# Debye temperature and Drude plasma energy across a set of crystals of two elements

Using the unnamed code at the r2SCAN level, we computed the Debye temperature and Drude plasma energy of 9 crystals of two elements. The table collects these results. Mind that the mean atomic mass was not calculated in the same sense as the other columns: it is fixed by the chemical formula.

\begin{tabular}{lrrrr}
\hline
crystal & structure & elastic Debye temperature (K) & mean atomic mass (u) & Drude plasma energy (eV) \\
\hline
Ag3Au & Cu3Au type & 202 & 130 & 8.47 \\
Re2W3 & R-3m & 392 & 185 & 7.88 \\
NbRe2 & CdI2 type & 390 & 155 & 8.33 \\
SrAl2 & cubic Laves & 402 & 47 & 5.35 \\
Nb2W3 & R-3m & 341 & 147 & 6.38 \\
YMg & CsCl type & 312 & 57 & 4.17 \\
LiLu & CsCl type & 214 & 91 & 4.06 \\
TiW2 & CdI2 type & 327 & 139 & 5.80 \\
ReO3 & ReO3 type & 611 & 59 & 5.85 \\
\hline
\end{tabular}

Sorting the crystals by Debye temperature does not bring any order into the Drude plasma energy. Among the crystals that contain rhenium, 3 in number, the Debye temperature averages 464 K. The other crystals average 300 K. No crystal in the table exceeds ReO3 in Debye temperature (611 K), and none falls below Ag3Au (202 K).